Calculations with PBE in the unnamed code gave the density and volume per atom of 10 crystals that contain bromine. The table below shows the results. The mean atomic mass is not a calculated result. It follows from the chemical formula.

```
crystal,structure,density (g/cm³),volume per atom (Å³),mean atomic mass (u)
Mg3Br,P6_3/mmc,2.2,28.71,38.2
Si4Br3,P-3m1,2.5,32.99,50.3
Mg4BrO3,P-43m,3.0,15.75,28.1
RbBr,P3_221,3.2,43.17,82.7
MnBr3,ReO3 type,3.4,36.36,73.7
GeBr5,P4/mmm,3.4,38.71,78.7
CrBr,rock salt,4.6,23.98,66.0
BaBr3,P4/mmm,4.9,31.66,94.3
OsBr2,P6_3/mmc,7.0,27.73,116.7
TlBr,CsCl type,7.1,33.29,142.1
```

TlBr has the highest density in the table (7.1 g/cm³). The lowest belongs to Mg3Br (2.2 g/cm³). The density and the mean atomic mass tend to rise together. A higher density usually goes with a higher mean atomic mass.

The tendency does not hold for CrBr and RbBr. The density of CrBr is higher: 4.6 g/cm³ against 3.2 g/cm³. But its mean atomic mass is lower: 66.0 u against 82.7 u. The atoms of RbBr are heavier than those of CrBr, yet RbBr is less dense. The reason is their volume. Each atom of RbBr takes up 43.17 Å³, against 23.98 Å³ for CrBr. Density is mean atomic mass divided by volume per atom, so the larger volume outweighs the higher mass.